The data set covers 11 crystals of three elements. For each of them the table gives the band gap, formation energy and volume per atom, calculated with r2SCAN+rVV10 in the unnamed code.

| crystal | structure | band gap (eV) | formation energy (eV/atom) | volume per atom (Å³) |
|---|---|---|---|---|
| Bi3SbTe6 | Pm | 0.59 | -0.233 | 34.5 |
| HgPbS2 | P3m1 | 0.99 | -0.334 | 29.8 |
| Y2Si2O7 | C2/m | 5.37 | -3.557 | 12.9 |
| InHO2 | Pmn2_1 | 2.58 | -1.629 | 9.9 |
| Ir3SnO8 | Immm | 0.00 | -1.165 | 10.9 |
| Zr2InN | P6_3/mmc | 0.00 | -1.277 | 17.3 |
| Si3SnO8 | P3m1 | 3.85 | -2.525 | 19.3 |
| HfNb3O8 | Imm2 | 0.00 | -3.044 | 12.0 |
| Bi4Te3S3 | R3m | 0.54 | -0.387 | 30.3 |
| ScZnAu | Cmcm | 0.00 | -0.671 | 17.7 |
| CdSnO2 | P4/nmm | 1.04 | -1.173 | 15.7 |

Most crystals with a higher formation energy also come out with a larger volume per atom. Ir3SnO8 has a higher formation energy than Si3SnO8 (-1.165 eV/atom against -2.525 eV/atom), yet its volume per atom is smaller (10.9 Å³ against 19.3 Å³).